Using VASP 6.6.1 with optB86b-vdW+U, we calculated the maximum atomic spin moments for 7 crystals of three elements. The table shows what came out. All structures used here had first been relaxed with PBE. The mean atomic mass simply follows from each formula and does not come from the calculations.

| crystal | structure | mean atomic mass (u) | max. spin moment of an atom (μB) |
|---|---|---|---|
| Mn3CdSe4 | P3m1 | 74.1 | 4.60 |
| NaCoO2 | Pmmn | 28.5 | 3.20 |
| CrAsO4 | I-4 | 31.8 | 3.03 |
| SrCrO3 | cubic perovskite | 37.5 | 2.21 |
| TaVO4 | P-4m2 | 49.3 | 1.90 |
| TiTaO4 | P-4m2 | 48.8 | 0.90 |
| TiNbO4 | I-4m2 | 34.1 | 0.68 |

Sorting by mean atomic mass leaves the maximum atomic spin moment without a clear pattern. Mn3CdSe4 has the largest maximum atomic spin moment here, 4.60 μB, while TiNbO4 has the smallest maximum atomic spin moment, 0.68 μB.